Using Quantum ESPRESSO at the PBEsol level, the formation energy and minimum direct gap were computed for 14 crystals of space group R3m, and the table below reports them. No calculation is needed for the mean atomic mass, since it follows from the formula alone.

```json
[
  {"crystal": "HgPb3Se4", "formation energy (eV/atom)": -0.26, "minimum direct gap (eV)": 0.61, "mean atomic mass (u)": 142},
  {"crystal": "Ag2IBr", "formation energy (eV/atom)": -0.36, "minimum direct gap (eV)": 0.88, "mean atomic mass (u)": 106},
  {"crystal": "Be2Cd3Te5", "formation energy (eV/atom)": -0.27, "minimum direct gap (eV)": 1.04, "mean atomic mass (u)": 99},
  {"crystal": "GePbSeS", "formation energy (eV/atom)": -0.38, "minimum direct gap (eV)": 0.17, "mean atomic mass (u)": 98},
  {"crystal": "NaBiSe2", "formation energy (eV/atom)": -0.51, "minimum direct gap (eV)": 1.56, "mean atomic mass (u)": 97},
  {"crystal": "AlIn6As3P4", "formation energy (eV/atom)": -0.23, "minimum direct gap (eV)": 0.15, "mean atomic mass (u)": 76},
  {"crystal": "Zn4Cd3Se3S4", "formation energy (eV/atom)": -0.66, "minimum direct gap (eV)": 0.66, "mean atomic mass (u)": 69},
  {"crystal": "Mg5Te4S", "formation energy (eV/atom)": -0.90, "minimum direct gap (eV)": 1.80, "mean atomic mass (u)": 66},
  {"crystal": "Mg4Cd3Se3S4", "formation energy (eV/atom)": -1.01, "minimum direct gap (eV)": 1.18, "mean atomic mass (u)": 57},
  {"crystal": "AlGaIn2N4", "formation energy (eV/atom)": -0.44, "minimum direct gap (eV)": 0.30, "mean atomic mass (u)": 48},
  {"crystal": "Mg5TeSe2S2", "formation energy (eV/atom)": -1.19, "minimum direct gap (eV)": 1.22, "mean atomic mass (u)": 47},
  {"crystal": "Ge2SnN4", "formation energy (eV/atom)": -0.02, "minimum direct gap (eV)": 1.02, "mean atomic mass (u)": 46},
  {"crystal": "AlInCdO4", "formation energy (eV/atom)": -1.94, "minimum direct gap (eV)": 1.09, "mean atomic mass (u)": 45},
  {"crystal": "Si3SnO8", "formation energy (eV/atom)": -2.39, "minimum direct gap (eV)": 3.24, "mean atomic mass (u)": 28}
]
```

Looking at the formation energy column, Ge2SnN4 stands at the top with -0.02 eV/atom, whereas Si3SnO8, at -2.39 eV/atom, has the lowest formation energy of the table. Across the table, crystals with a higher formation energy mostly have a smaller minimum direct gap, although the link is not strict. A counterexample appears with Ge2SnN4 and GePbSeS: with -0.02 eV/atom against -0.38 eV/atom, Ge2SnN4 has the higher formation energy, and still its minimum direct gap is larger, at 1.02 eV compared with 0.17 eV. Likewise, Be2Cd3Te5 has a higher formation energy than Zn4Cd3Se3S4 (-0.27 eV/atom against -0.66 eV/atom), and still the minimum direct gap of Be2Cd3Te5 is larger, with 1.04 eV compared with 0.66 eV.